I calculated the band gaps of 13 crystals that contain phosphorus with PBEsol, running GPAW 26.7.0, and set out the values in the table below. The crystal structures used here had previously been relaxed with r2SCAN. The mean atomic mass in the table is not a result of the calculations. It follows directly from the chemical formula.

| crystal | structure | band gap (eV) | mean atomic mass (u) |
|---|---|---|---|
| In8P7N | P3m1 | 0.00 | 71.8 |
| WP2 | Pa-3 | 0.00 | 81.9 |
| In2PTe | R-3m | 0.00 | 97.1 |
| Ga3SbAsP | P3m1 | 0.00 | 72.8 |
| CuAg2PSe4 | I-4 | 0.22 | 78.3 |
| Ca2Mg4Bi3P | P3m1 | 0.39 | 83.5 |
| GaIn3P4 | Cm | 0.57 | 67.3 |
| Al2Ga2SbAs2P | Fmm2 | 0.78 | 62.0 |
| B2AsP | Cm | 1.07 | 31.9 |
| AlGa2In2P5 | Imm2 | 1.22 | 55.1 |
| Al2InAsP2 | Imm2 | 1.30 | 50.9 |
| Al5GaAs5P | Cm | 1.32 | 50.9 |
| InP3O9 | Cc | 4.68 | 27.1 |

I find that mean atomic mass and band gap tend to move in opposite directions: where the mean atomic mass is higher, the band gap is usually smaller. I note an exception in Ca2Mg4Bi3P and In8P7N. Although Ca2Mg4Bi3P has a higher mean atomic mass (83.5 u) than In8P7N (71.8 u), its band gap of 0.39 eV is larger than the 0.00 eV found for In8P7N.